Listed below are defect formation energy, outward shift of the neighbours and maximum shift of a host atom of 19 point defects in crystals that contain lead. All values were calculated with PET-OMAD-S using UPET 0.3.1.

| crystal | crystal structure | defect | defect formation energy (eV) | mean outward shift of neighbours (Å) | max. shift of a host atom (Å) |
|---|---|---|---|---|---|
| Pb2TeO5 | C2/m | Te-on-Pb antisite (site 2 of 2), cell of 32 atoms | 0.04 | -0.19 | 1.27 |
| Mg4PbAs2P2 | P4/mmm | Pb-on-As antisite (8-fold site), cell of 36 atoms | 1.82 | 0.10 | 0.71 |
| SnPb5Se2S4 | C2/m | S vacancy (next to 4 Pb and 2 Sn), cell of 23 atoms | 2.15 | -0.09 | 0.47 |
| MgPbTeSe | R3m | Te vacancy, cell of 27 atoms | 1.78 | -0.09 | 0.41 |
| Pb2TeSe | P4mm | Pb vacancy (next to 4 Se and 2 Te), cell of 31 atoms | 1.60 | 0.05 | 0.30 |
| Pb4TeSeS2 | C2/m | Te vacancy, cell of 31 atoms | 1.93 | -0.04 | 0.30 |
| SiGe2Pb | R3m | Pb-on-Si antisite, cell of 28 atoms | 0.16 | 0.26 | 0.29 |
| SnPb2SeS2 | P3m1 | S-on-Pb antisite (next to 3 S and 3 Se), cell of 24 atoms | 2.12 | 0.04 | 0.27 |
| Li3Pb | Fm-3m | Pb vacancy, cell of 31 atoms | 1.19 | 0.02 | 0.22 |
| Sn2Pb2SeS3 | Cm | Pb vacancy (next to 5 S and 1 Se), cell of 31 atoms | 1.01 | 0.11 | 0.16 |
| SnPb4TeS4 | Cm | Pb vacancy (site 1 of 4), cell of 29 atoms | 1.20 | 0.07 | 0.14 |
| Pb5SeS4 | R-3m | Pb vacancy (site 1 of 3), cell of 29 atoms | 1.76 | 0.07 | 0.13 |
| SnPbSe2 | Cm | Sn vacancy (site 1 of 3), cell of 23 atoms | 1.00 | 0.06 | 0.12 |
| SnPb2Se3 | P2/m | Se vacancy (site 4 of 4), cell of 23 atoms | 2.09 | -0.11 | 0.12 |
| Li2InPb | P4/mmm | Pb vacancy, cell of 31 atoms | 0.79 | -0.07 | 0.11 |
| SnPbTeS | R3m | S vacancy, cell of 27 atoms | 1.83 | -0.05 | 0.10 |
| LiPb | CsCl type | Li vacancy, cell of 31 atoms | 0.20 | -0.09 | 0.09 |
| Si3Ge4Pb | P-4m2 | Si-on-Ge antisite (next to 2 Pb and 2 Si), cell of 32 atoms | 0.15 | -0.04 | 0.04 |
| SnPb3Se4 | Pm-3m | Sn-on-Se antisite (next to 4 Pb and 2 Sn), cell of 32 atoms | 1.84 | 0.01 | 0.02 |

Of all entries, the S vacancy in SnPb5Se2S4 has the highest defect formation energy (2.15 eV) and the Te-on-Pb antisite in Pb2TeO5 the lowest (0.04 eV). Knowing the maximum shift of a host atom of a crystal here says little about its defect formation energy. The defect formation energy averages 1.73 eV among the 10 crystals that contain selenium and 0.82 eV among the rest.